Summary of volume per atom and density for crystals that contain indium

The following table gives the volume per atom and density of 14 crystals that contain indium, as calculated in VASP 6.6.1 with r2SCAN. Unlike the other columns, the mean atomic mass comes from the formula alone, not from the calculations.

```
crystal,structure,volume per atom (Å³),density (g/cm³),mean atomic mass (u)
InIrBi,half-Heusler,23.2,12.336,172
InAg2,Cm,19.0,9.608,110
TaInS2,P6_3/mmc,21.0,7.100,90
InBi,zinc blende,38.5,6.975,162
In4C3,R-3m,17.0,6.912,71
ZnIn2Se4,Aem2,27.5,5.279,87
AlIn3SbAs3,Amm2,28.6,5.204,90
Al2GaIn3Sb6,P-4m2,32.1,5.163,100
GaIn3As2P2,Cm,25.6,5.075,78
Al3Ga2InN6,P1,11.5,5.034,35
Al3Ga2InN6,P31m,11.5,5.031,35
AlInSbAs,P-4m2,28.8,4.882,85
KIn2MoF6,Fm-3m,18.5,4.299,48
AlGa3In2P6,P3m1,22.1,4.084,54
```

In most cases, a higher mean atomic mass goes together with a higher density. One exception: Al2GaIn3Sb6 has a higher mean atomic mass than In4C3 (100 u against 71 u), while the density of Al2GaIn3Sb6 is lower (5.163 g/cm³ against 6.912 g/cm³). Density equals mean atomic mass divided by volume per atom. For Al2GaIn3Sb6, the mean atomic mass is higher than for In4C3, but the volume per atom is 32.1 Å³ against 17.0 Å³. The larger volume explains why Al2GaIn3Sb6 is still the less dense of the two.

It should be kept in mind that some of these crystals exist only on paper. Calculations like these cannot show whether they can be made.